I ran PBEsol calculations in GPAW 26.7.0 for 8 crystals of space group Pbcn, and the table gives the lattice parameter b, formation energy and lattice parameter c that came out of them.

```json
[
  {"crystal": "CdCl2", "b (Å)": 7.38, "formation energy (eV/atom)": -1.12, "c (Å)": 6.5417},
  {"crystal": "SnO2", "b (Å)": 5.74, "formation energy (eV/atom)": -1.75, "c (Å)": 5.2397},
  {"crystal": "W2C", "b (Å)": 6.04, "formation energy (eV/atom)": -0.10, "c (Å)": 5.1823},
  {"crystal": "Mo2C", "b (Å)": 6.01, "formation energy (eV/atom)": -0.21, "c (Å)": 5.1736},
  {"crystal": "Al2O3", "b (Å)": 4.83, "formation energy (eV/atom)": -2.98, "c (Å)": 4.9664},
  {"crystal": "TiO2", "b (Å)": 5.50, "formation energy (eV/atom)": -3.10, "c (Å)": 4.8907},
  {"crystal": "GeO2", "b (Å)": 5.35, "formation energy (eV/atom)": -1.73, "c (Å)": 4.8054},
  {"crystal": "SiO2", "b (Å)": 5.06, "formation energy (eV/atom)": -2.68, "c (Å)": 4.5173}
]
```

As a tendency, the lattice parameter b and the formation energy rise together in this table. The tendency does not hold for TiO2 and SiO2. The lattice parameter b of TiO2 is 5.50 Å and that of SiO2 is 5.06 Å, but the formation energy of TiO2, −3.10 eV/atom, is lower than the −2.68 eV/atom of SiO2.

The 5 crystals that contain oxygen have a mean formation energy of −2.45 eV/atom, the others one of −0.48 eV/atom. The highest formation energy in the table belongs to W2C, at −0.10 eV/atom, and the lowest to TiO2, at −3.10 eV/atom.